Calculations with LDA, run in Quantum ESPRESSO, provide the lattice parameter c, density and band gap of the 8 crystals of space group P-3m1 that contain antimony below.

| crystal | c (Å) | density (g/cm³) | band gap (eV) |
|---|---|---|---|
| Mg3Sb2 | 7.109 | 4.2 | 0.177 |
| K3TaSb2O9 | 6.813 | 6.2 | 1.474 |
| SrMg2Sb2 | 7.644 | 4.4 | 0.832 |
| TaAg3Sb2O9 | 6.745 | 8.4 | 1.275 |
| Na3TaSb2O9 | 6.734 | 6.0 | 1.941 |
| BaCd2Sb2 | 7.870 | 6.6 | 0.000 |
| BaMg2Sb2 | 7.970 | 4.7 | 0.783 |
| CaMg2Sb2 | 7.348 | 4.1 | 0.639 |

Crystals with a larger band gap tend to have a smaller lattice parameter c, though not in every case. Against the trend, the lattice parameter c of SrMg2Sb2 is larger than that of Mg3Sb2, 7.644 Å against 7.109 Å, although its band gap is larger, 0.832 eV against 0.177 eV. In the series CaMg2Sb2 0.639 eV, SrMg2Sb2 0.832 eV, BaMg2Sb2 0.783 eV, one element moves down its group of the periodic table, but the band gap does not change in one direction throughout.